Calculated bulk modulus, density, formation energy and shear modulus of crystals of space group P4/mmm

Calculated values (PET-OMat-S, UPET) of the bulk modulus, density, formation energy and shear modulus are tabulated for 8 crystals of space group P4/mmm.

| crystal | bulk modulus (GPa) | density (g/cm³) | formation energy (eV/atom) | shear modulus (GPa) |
|---|---|---|---|---|
| Al8CoCuRu2 | 114.3 | 4.553 | -0.3960 | 69.3 |
| AlInAs2 | 70.0 | 5.675 | -0.0498 | 29.2 |
| Al4Co4NiRu | 176.7 | 7.010 | -0.4315 | 94.4 |
| VMn5Co4 | 171.3 | 7.928 | -0.0745 | 83.3 |
| Mn3FeCo12 | 150.0 | 9.417 | 0.0413 | 148.2 |
| Ga2PdPt | 141.2 | 11.998 | -0.5225 | 22.0 |
| LaZnPt2 | 103.9 | 12.619 | -0.7181 | 23.1 |
| TiAgIr2 | 216.2 | 14.755 | -0.2911 | 103.8 |

The shear modulus and the bulk modulus tend to increase together. Against the tendency, the bulk modulus of AlInAs2 is lower than that of Ga2PdPt (70.0 GPa against 141.2 GPa), although AlInAs2 has the higher shear modulus (29.2 GPa against 22.0 GPa). Averaged over the 4 crystals that contain cobalt, the shear modulus is 98.8 GPa. Over the remaining crystals it is 44.5 GPa.